Calculations with GFN1-xTB in tblite gave the elastic constant C11, elastic constant C12, volume per atom and Poisson's ratio of 9 elemental crystals. These values are collected in the table.

```
crystal	C11 (GPa)	C12 (GPa)	volume per atom (Å³)	Poisson's ratio
Ge (P4_32_12)	134	35.04	22.37	0.23
C (I4/mmm)	1035	230.64	5.86	0.16
W (bcc)	429	212.63	17.09	0.29
Ti (hcp)	242	118.86	18.30	0.34
C (R-3m)	1169	336.62	8.61	0.25
Ru (hcp)	412	114.62	14.05	0.22
C (diamond)	1068	261.20	5.57	0.14
Sn (diamond)	74	50.95	34.43	0.36
Rh (hcp)	297	118.47	14.38	0.40
```

Where the volume per atom is larger, the Poisson's ratio is mostly higher too. Ge is an exception. Its volume per atom is larger than that of Rh, 22.37 Å³ against 14.38 Å³. Yet its Poisson's ratio is lower, 0.23 against 0.40. In Poisson's ratio, Rh leads the table with 0.40. C (diamond) comes last with 0.14. 3 crystals in the table contain carbon. Their mean Poisson's ratio is 0.18. The others average 0.31.